# Worked example: minimum optical phonon frequency, shear modulus, maximum zone-centre phonon frequency without LO shift and transverse speed of sound for crystals that contain selenium

The minimum optical phonon frequency, shear modulus, maximum zone-centre phonon frequency without LO shift and transverse speed of sound of 6 crystals that contain selenium are given below. These values come from calculations with PET-MAD-S 1.6 in UPET 0.3.1.

```
crystal,min. optical phonon at Γ (cm⁻¹),shear modulus (GPa),"max. phonon at Γ, no LO shift (cm⁻¹)",transverse speed of sound (km/s)
Sc2SnSe4 (I-4m2),43.96,30,257.9,2.47
Ga6SbPSe4 (C2/m),12.79,27,235.1,2.11
AlTlCu2SeS3 (P1),63.29,27,409.7,2.26
Pt2TeSe2S (Cm),82.17,23,281.4,1.64
Mg4CdSe4S (Imm2),47.55,18,356.1,2.23
Cd2HgTe2Se (P3m1),15.84,12,171.1,1.37
```

Next we compare the minimum optical phonon frequency with the maximum zone-centre phonon frequency without LO shift. Crystals with a higher minimum optical phonon frequency mostly have a higher maximum zone-centre phonon frequency without LO shift as well. Pt2TeSe2S and AlTlCu2SeS3 run against this tendency. Although Pt2TeSe2S has the higher minimum optical phonon frequency (82.17 cm⁻¹, compared with 63.29 cm⁻¹ for AlTlCu2SeS3), its maximum zone-centre phonon frequency without LO shift of 281.4 cm⁻¹ is lower than the 409.7 cm⁻¹ of AlTlCu2SeS3. For AlTlCu2SeS3 the maximum zone-centre phonon frequency without LO shift is 409.7 cm⁻¹, the highest value in the table. For Cd2HgTe2Se it is 171.1 cm⁻¹, the lowest value.